### Computed in-plane Young's modulus and mean nearest-neighbour distance for sheets that contain magnesium

Using PET-MAD-S 1.6 as implemented in UPET 0.3.1, we computed the in-plane Young's modulus and mean nearest-neighbour distance of 8 sheets that contain magnesium. The table below summarizes these values.

```json
[
  {"crystal": "MgO", "in-plane Young's modulus (N/m)": 115.48, "mean nearest-neighbour distance (Å)": 1.986},
  {"crystal": "MgCl2", "in-plane Young's modulus (N/m)": 40.01, "mean nearest-neighbour distance (Å)": 2.508},
  {"crystal": "Mg3BrCl5", "in-plane Young's modulus (N/m)": 38.90, "mean nearest-neighbour distance (Å)": 2.525},
  {"crystal": "MgSnS2", "in-plane Young's modulus (N/m)": 36.48, "mean nearest-neighbour distance (Å)": 2.482},
  {"crystal": "Mg3Br4Cl2", "in-plane Young's modulus (N/m)": 35.85, "mean nearest-neighbour distance (Å)": 2.586},
  {"crystal": "Mg3Br5Cl", "in-plane Young's modulus (N/m)": 35.07, "mean nearest-neighbour distance (Å)": 2.609},
  {"crystal": "MgBr2", "in-plane Young's modulus (N/m)": 34.22, "mean nearest-neighbour distance (Å)": 2.682},
  {"crystal": "MgI2", "in-plane Young's modulus (N/m)": 29.75, "mean nearest-neighbour distance (Å)": 2.927}
]
```

Of all the entries, MgI2 reaches the largest mean nearest-neighbour distance, 2.927 Å, whereas MgO shows the smallest, 1.986 Å. Crystals with a larger mean nearest-neighbour distance tend to have a lower in-plane Young's modulus. The trend does not hold for MgCl2 and MgSnS2. Although the mean nearest-neighbour distance of MgCl2, 2.508 Å, is larger than that of MgSnS2, 2.482 Å, its in-plane Young's modulus is higher, at 40.01 N/m against 36.48 N/m.